This table holds lattice parameter c, longitudinal speed of sound, density of states near the Fermi level and Debye temperature of 7 crystals of the WC type. Each value is a PBE result from GPAW.

```
crystal  c (Å)  longitudinal speed of sound (km/s)  DOS within 0.2 eV of the Fermi level (states/eV per atom)  elastic Debye temperature (K)
ZnCd      5.24                                 2.8                                                      0.267                            152
ZrHf      5.12                                 4.1                                                      0.908                            254
AgAu      4.80                                 3.2                                                      0.285                            176
CdAg      4.77                                 3.3                                                      0.315                            188
CdAu      4.58                                 2.8                                                      0.322                            143
InP       3.43                                 4.1                                                      0.494                            238
NbP       3.34                                 7.2                                                      0.269                            551
```

Longitudinal speed of sound and Debye temperature tend to rise together. A higher longitudinal speed of sound usually comes with a higher Debye temperature. 551 K for NbP is the highest Debye temperature listed. The lowest is 143 K, for CdAu. Split the table into the 3 crystals that contain cadmium and the rest. The mean Debye temperature is 161 K in the first group and 305 K in the second.